Results for crystals of space group P3m1: minimum direct gaps

The table below lists the minimum direct gaps of 9 crystals of space group P3m1, as they were calculated with PBEsol in GPAW. The crystal structures had been relaxed beforehand with r2SCAN. The mean atomic mass was not a result of the calculations. It followed directly from the formula.

| crystal | mean atomic mass (u) | minimum direct gap (eV) |
|---|---|---|
| Cd3Te2Se | 112 | 0.2 |
| Ca2Mg4Bi3P | 84 | 0.4 |
| ZnCdTe2 | 108 | 0.7 |
| Ca2Mg4Bi3Sb | 93 | 0.7 |
| AlGa5As2P4 | 54 | 0.9 |
| AlInAsP | 62 | 1.1 |
| MgSn2O3 | 52 | 1.4 |
| ScAgS2 | 54 | 1.8 |
| Zn2BeS3 | 39 | 2.7 |

Of all the crystals listed, Zn2BeS3 had the largest minimum direct gap and Cd3Te2Se the smallest. Crystals with a higher mean atomic mass tended to have a smaller minimum direct gap. An exception was found in ZnCdTe2 and Ca2Mg4Bi3P. Although the mean atomic mass was higher for ZnCdTe2 (108 u) than for Ca2Mg4Bi3P (84 u), the minimum direct gap of ZnCdTe2 was larger: 0.7 eV against 0.4 eV.